**Calculated band gaps of crystals of space group I-4**

For 11 crystals of space group I-4, we calculated the band gaps with r2SCAN+rVV10, using VASP 6.6.1, and collect the results in the following table. Before these calculations, the structures were relaxed with a different method, r2SCAN. Unlike the other columns, the mean atomic mass does not come from the calculations but simply from the formula.

| crystal | band gap (eV) | mean atomic mass (u) |
|---|---|---|
| Zr2SiGeO8 | 4.662 | 34.26 |
| ZnAg2SnS4 | 0.916 | 66.01 |
| Al4SeC2S | 1.827 | 30.37 |
| ZnSi2GeN4 | 0.000 | 31.28 |
| ZnIn2S4 | 2.051 | 60.47 |
| Li2ZnSnS4 | 2.684 | 40.78 |
| HfSiGeSnO8 | 3.406 | 43.83 |
| MgSi2GeN4 | 0.000 | 26.14 |
| Si2GeSnN4 | 0.000 | 37.94 |
| AlGaInBiSb4 | 0.000 | 113.44 |
| SiGePb2O8 | 0.280 | 53.59 |

The mean band gap is 0.000 eV for the 3 crystals that contain nitrogen and 1.978 eV for all other entries. For these crystals, the mean atomic mass and the band gap appear to vary independently of each other.